For 6 crystals of the NiAs type that contain tin, the maximum zone-centre phonon frequency without LO shift, density, lattice parameter c and Fermi velocity were calculated with PBE, using the unnamed plane-wave code, and are summarised in the table.

| crystal | max. phonon at Γ, no LO shift (cm⁻¹) | density (g/cm³) | c (Å) | mean Fermi velocity (×10⁵ m/s) |
|---|---|---|---|---|
| SnPb | 96 | 8.150 | 7.22 | 9.5 |
| GaSn | 138 | 6.250 | 6.00 | 11.0 |
| PtSn | 178 | 12.476 | 5.51 | 9.4 |
| RhSn | 196 | 9.409 | 5.78 | 8.0 |
| CoSn | 210 | 8.416 | 4.91 | 4.7 |
| AlSn | 324 | 4.997 | 5.55 | 10.7 |

For PtSn, a density of 12.476 g/cm³ is obtained, the highest in the table. The lowest, 4.997 g/cm³, is obtained for AlSn. The density and the Fermi velocity tend to move in opposite directions, a higher density usually being accompanied by a lower Fermi velocity. An exception is seen for PtSn and CoSn: PtSn has the higher density of the two (12.476 g/cm³ against 8.416 g/cm³), yet its Fermi velocity is higher (9.4 ×10⁵ m/s against 4.7 ×10⁵ m/s).